For 15 crystals of space group P3m1, the Debye temperature and elastic constant C13 were calculated with PET-MAD-S 1.6 using UPET. The results are given in the table.

| crystal | elastic Debye temperature (K) | C13 (GPa) |
|---|---|---|
| ScAl5N6 | 775 | 104.9 |
| ZrMoCN | 681 | 172.2 |
| Ti2W3CN4 | 599 | 133.6 |
| Nb3Al2WC2 | 545 | 116.4 |
| TaVC | 471 | 128.5 |
| TiNbB | 441 | 68.1 |
| Al3As2P | 422 | 34.7 |
| Al2InP3 | 410 | 38.9 |
| GaAlAs2 | 349 | 29.1 |
| In3AsPN | 275 | 46.7 |
| MgZnSe2 | 260 | 33.3 |
| Mg3Zn3Te5Se | 211 | 24.0 |
| Mg5HgTe4Se2 | 185 | 26.8 |
| Cd5Hg3SeS7 | 175 | 42.0 |
| Cd3HgTe2SeS | 145 | 31.4 |

The Debye temperature ranges from 145 K for Cd3HgTe2SeS to 775 K for ScAl5N6. Crystals with a higher Debye temperature tend to have a higher elastic constant C13, although not without exception. An exception is GaAlAs2: its Debye temperature is higher than that of Cd5Hg3SeS7 (349 K against 175 K), yet its elastic constant C13 is lower (29.1 GPa against 42.0 GPa). Averaged over the 5 crystals that contain selenium, the Debye temperature is 195 K, while the other crystals give a mean of 497 K.